**Table of volume per atom and maximum zone-centre phonon frequency without LO shift for crystals of four elements**

The following table contains calculated volume per atom and maximum zone-centre phonon frequency without LO shift for 17 crystals of four elements. The calculations were done with PBEsol in VASP 6.6.1.

```
crystal	structure	volume per atom (Å³)	max. phonon at Γ, no LO shift (cm⁻¹)
LaYH6O6	P-6	9.10	3660.0
TiNb3CN3	R3m	10.37	698.5
MgScHC	P4/mmm	11.46	1119.4
CoNiSiGe	P4mm	11.84	374.4
BaCaHf2O6	Fm-3m	13.89	857.3
MgHgNF	P3m1	15.87	578.4
MgScPtSi	P6_3mc	17.30	343.3
LiCuBrF	P3m1	17.37	514.7
KNi2Sb2P2	Immm	22.07	426.7
Ga5SbAs2P2	I-4m2	22.67	350.1
MgZnCd2S4	R3m	22.81	373.2
ZnCd3Se2S2	Cmm2	24.93	279.1
Ca2Zn2SeS3	P3m1	25.35	359.3
Al2In2BiAs3	Amm2	27.54	335.8
Al2CdTe2Se2	C2	28.56	354.4
K2Hg2SbP	P-6m2	30.84	179.5
CdPb2Te2Se	P3m1	38.99	146.4
```

I obtain the highest maximum zone-centre phonon frequency without LO shift for LaYH6O6, with 3660.0 cm⁻¹, and the lowest for CdPb2Te2Se, with 146.4 cm⁻¹. Crystals with a larger volume per atom tend to have a lower maximum zone-centre phonon frequency without LO shift, although the trend is not without exceptions. The tendency does not hold for MgZnCd2S4 and MgScPtSi. The volume per atom of MgZnCd2S4 is larger (22.81 Å³, against 17.30 Å³ for MgScPtSi). Its maximum zone-centre phonon frequency without LO shift is higher (373.2 cm⁻¹, against 343.3 cm⁻¹). Another exception concerns Al2CdTe2Se2 and ZnCd3Se2S2. Although the volume per atom of Al2CdTe2Se2 is larger (28.56 Å³ compared with 24.93 Å³), its maximum zone-centre phonon frequency without LO shift (354.4 cm⁻¹) is higher than that of ZnCd3Se2S2 (279.1 cm⁻¹).